Calculated electron affinity, ionisation energy and band gap for sheets that contain antimony

For 7 sheets that contain antimony, the electron affinity, ionisation energy and band gap given here come from LDA calculations run in CP2K 2026.2. Structures used here come from an earlier relaxation with r2SCAN+D3(BJ).

```
crystal               form  electron affinity (eV)  ionisation energy (eV)  band gap (eV)
SbBr3             4 layers                    4.38                    6.97          2.590
BiSb5Te9      single layer                    4.58                    5.25          0.671
Bi3SbTe6      single layer                    4.64                    5.43          0.786
Sb6Te7Se2         2 layers                    4.71                    5.16          0.456
Bi2Sb2Te5Se   single layer                    4.73                    5.40          0.668
Bi5SbTe9          2 layers                    4.73                    5.32          0.580
In2Bi2Sb2Te9      2 layers                    5.02                    5.28          0.259
```

Crystals with a larger band gap mostly have a smaller electron affinity, though not without exception. Bi2Sb2Te5Se and Sb6Te7Se2 go against this tendency: Bi2Sb2Te5Se has the larger band gap (0.668 eV against 0.456 eV), yet its electron affinity is larger (4.73 eV against 4.71 eV). The band gap ranges from 0.259 eV for In2Bi2Sb2Te9 to 2.590 eV for SbBr3.